**Table of minimum direct gaps for crystals that contain zirconium**

Listed below are 9 crystals that contain zirconium with their minimum direct gaps. These are calculated values, obtained with GLLB-SC in GPAW 26.7.0. Before these calculations, the structures were relaxed with r2SCAN. The mean atomic mass is simply derived from the formula and is not a calculated result.

| crystal | structure | mean atomic mass (u) | minimum direct gap (eV) |
|---|---|---|---|
| Sr2ZrTiO6 | Pmm2 | 41.03 | 4.9 |
| Mg2ZrPbO6 | Fm-3m | 44.30 | 3.9 |
| ZrHfO4 | P4/nbm | 55.62 | 6.9 |
| ZrSiC2 | P3m1 | 35.83 | 1.6 |
| ZrSi3GeSnN8 | R3m | 34.21 | 2.2 |
| Zr3HfO8 | P1 | 48.35 | 7.2 |
| ZrHfTiSiO8 | P2 | 39.47 | 4.9 |
| ZrHfTi2O8 | C222 | 41.12 | 4.4 |
| ZrGe5N8 | R-3m | 40.46 | 1.8 |

The minimum direct gap is largest for Zr3HfO8 and smallest for ZrSiC2, at 7.2 eV and 1.6 eV. The minimum direct gap and the mean atomic mass tend to rise together: crystals with a larger minimum direct gap mostly show a higher mean atomic mass. For ZrHfTiSiO8 and Mg2ZrPbO6 the tendency is reversed. The minimum direct gap is 4.9 eV for ZrHfTiSiO8 and 3.9 eV for Mg2ZrPbO6, while the mean atomic mass is 39.47 u and 44.30 u, so that the mean atomic mass of ZrHfTiSiO8 is lower despite its larger minimum direct gap.